**A table of density and minimum direct gap for crystals that contain tungsten**

For this table we took 8 crystals that contain tungsten and ran LDA calculations in VASP 6.6.1 to get their density and minimum direct gap.

| crystal | structure | density (g/cm³) | minimum direct gap (eV) |
|---|---|---|---|
| WO3 | P2_1/c | 7.38 | 1.581 |
| Al3Ga3WO12 | R3 | 6.23 | 3.149 |
| WAs2O7 | P2_1/c | 5.44 | 2.703 |
| ZrWO5 | I4mm | 4.38 | 1.304 |
| Ba3W2O9 | R-3c | 7.72 | 3.419 |
| TiWO5 | I4mm | 4.33 | 0.625 |
| WTeSe | P6_3mc | 9.94 | 1.413 |
| Li4WO4 | I4/mmm | 5.00 | 0.633 |

When we lined up density against minimum direct gap, the crystals with a higher density mostly had a larger minimum direct gap too, though not in every case. WTeSe and Al3Ga3WO12 were among the cases that broke the trend. With 9.94 g/cm³, WTeSe had a density that was higher than the 6.23 g/cm³ of Al3Ga3WO12, and still its minimum direct gap of 1.413 eV was smaller than the 3.149 eV of Al3Ga3WO12. Of all the crystals, WTeSe had the highest density, 9.94 g/cm³, and TiWO5 had the lowest density, 4.33 g/cm³.